The table lists the formation energy, maximum zone-centre phonon frequency without LO shift and minimum optical phonon frequency of 11 crystals that contain hafnium, calculated with PBEsol in the unnamed plane-wave code. The mean atomic mass is not a calculated result. It follows directly from the chemical formula.

```
crystal             formation energy (eV/atom)  max. phonon at Γ, no LO shift (cm⁻¹)  mean atomic mass (u)  min. optical phonon at Γ (cm⁻¹)
BaHfAs2 (R-3m)                          -1.076                                194.81                116.42                               84
HfRu2Ge (P4/mmm)                        -0.544                                236.61                113.31                              126
HfZnCu2Se4 (I-42m)                      -0.570                                236.78                 85.86                               44
HfZn2Al (P4/mmm)                        -0.340                                311.91                 84.06                              124
La2HfFeS6 (Fm-3m)                       -1.484                                497.17                 70.45                             -172
Zr3HfN4 (C2/m)                          -1.924                                528.91                 63.52                              107
ZrHf2TaN4 (I-4m2)                       -1.684                                572.09                 85.65                              111
Y3HfN4 (Cmmm)                           -1.894                                589.76                 62.65                              114
HfTi3CN3 (Pm-3m)                        -1.678                                618.54                 47.02                              202
HfTi3N2 (Amm2)                          -1.416                                629.41                 58.35                               65
Sr2ZrHfO6 (I4/m)                        -3.393                                807.40                 54.09                              -83
```

Sr2ZrHfO6 has the highest maximum zone-centre phonon frequency without LO shift in the table (807.40 cm⁻¹). The lowest maximum zone-centre phonon frequency without LO shift is found for BaHfAs2 (194.81 cm⁻¹). Crystals with a higher maximum zone-centre phonon frequency without LO shift tend to have a lower mean atomic mass. The tendency does not hold for ZrHf2TaN4 and La2HfFeS6. The maximum zone-centre phonon frequency without LO shift of ZrHf2TaN4, 572.09 cm⁻¹, is higher than that of La2HfFeS6, 497.17 cm⁻¹, but its mean atomic mass, 85.65 u, is higher than the 70.45 u of La2HfFeS6. Among the 3 crystals that contain zirconium, the maximum zone-centre phonon frequency without LO shift averages 636.13 cm⁻¹, and among the others it averages 414.37 cm⁻¹. A negative value in the phonon table is an imaginary frequency. It follows that the structure is not stable in the form considered.